Crystals of space group P3m1 and their calculated formation energy, volume per atom and density

Table 1 gives calculated values of formation energy, volume per atom and density for 10 crystals of space group P3m1. The calculations used LDA and were run in VASP 6.6.1. The mean atomic mass is included for reference. It is obtained from the formula rather than computed.

```
crystal      formation energy (eV/atom)  volume per atom (Å³)  density (g/cm³)  mean atomic mass (u)
AlWN2                           -0.9400                  10.9             9.14                    60
HfTaNbC3                        -0.8068                  11.2            12.07                    81
Ga7InN8                         -0.6995                  11.6             6.42                    45
Zn3CdTe2Se2                     -0.4449                  25.7             5.82                    90
Nb2Cr2SiC3                      -0.2462                  10.7             6.87                    44
Hg8Te4SeS3                      -0.1426                  29.6             8.04                   143
MnPbAsP                          0.1639                  19.6             7.80                    92
WMoSi2C4                         0.3026                  11.4             7.01                    48
SiSnPb2                          0.3588                  32.7             7.13                   140
Si3Ge3C2                         0.9954                  17.0             3.98                    41
```

- In most cases, a higher mean atomic mass goes with a larger volume per atom.
- AlWN2 runs against this tendency when compared with Si3Ge3C2. Its mean atomic mass is higher, with 60 u as opposed to 41 u. Its volume per atom, however, is smaller, with 10.9 Å³ as opposed to 17.0 Å³.
- Another exception involves HfTaNbC3 and Ga7InN8. Here HfTaNbC3 has a higher mean atomic mass, 81 u versus 45 u. Its volume per atom of 11.2 Å³ is still smaller than the 11.6 Å³ of Ga7InN8.